### Calculated band gap, mean nearest-neighbour distance, surface energy and electron affinity of films with (100) faces that contain oxygen

The table below lists the band gap, mean nearest-neighbour distance, surface energy and electron affinity of 12 films with (100) faces that contain oxygen, all calculated with PBEsol in the unnamed code.

| crystal | crystal structure | film | band gap (eV) | mean nearest-neighbour distance (Å) | surface energy (J/m²) | electron affinity (eV) |
|---|---|---|---|---|---|---|
| PbO2(100) | Pbcn | 10.1 Å | 0.2 | 2.12 | 1.174 | 7.55 |
| MgBi2O6(100) | P4_2/mnm | 7.3 Å | 0.8 | 2.05 | 1.030 | 7.04 |
| SiGeO4(100) | C2/m | 8.7 Å | 0.3 | 1.78 | 1.887 | 6.13 |
| MgTaNbO6(100) | P-42_1m | 9.5 Å | 2.9 | 1.91 | 1.058 | 5.12 |
| Sr2GaSbO6(100) | I4/m | 11.0 Å | 1.1 | 2.03 | 1.238 | 4.98 |
| LiGeBO4(100) | I-4 | 4.5 Å | 2.2 | 1.57 | 1.408 | 4.97 |
| AlIn2Cu3O6(100) | C2/m | 15.2 Å | 0.4 | 1.88 | 1.239 | 4.56 |
| Hf2N2O(100) | C2/m | 11.1 Å | 1.8 | 2.07 | 1.738 | 3.02 |
| CaLi2SiO4(100) | I-42m | 10.0 Å | 3.9 | 1.79 | 1.035 | 2.93 |
| ThSO(100) | P4/nmm | 7.9 Å | 2.1 | 2.46 | 1.104 | 2.86 |
| ZrO2(100) | P4_2/nmc | 10.8 Å | 3.5 | 2.03 | 1.170 | 2.36 |
| LaScO3(100) | Pnma | 8.6 Å | 3.6 | 2.11 | 1.159 | 2.10 |

In this set, no crystal has an electron affinity above that of PbO2(100) (7.55 eV), and none has one below that of LaScO3(100) (2.10 eV). Crystals with a larger band gap mostly have a smaller electron affinity. A case that runs against it is MgTaNbO6(100), whose band gap of 2.9 eV exceeds the 0.4 eV of AlIn2Cu3O6(100), while its electron affinity of 5.12 eV is larger than the value for AlIn2Cu3O6(100), 4.56 eV.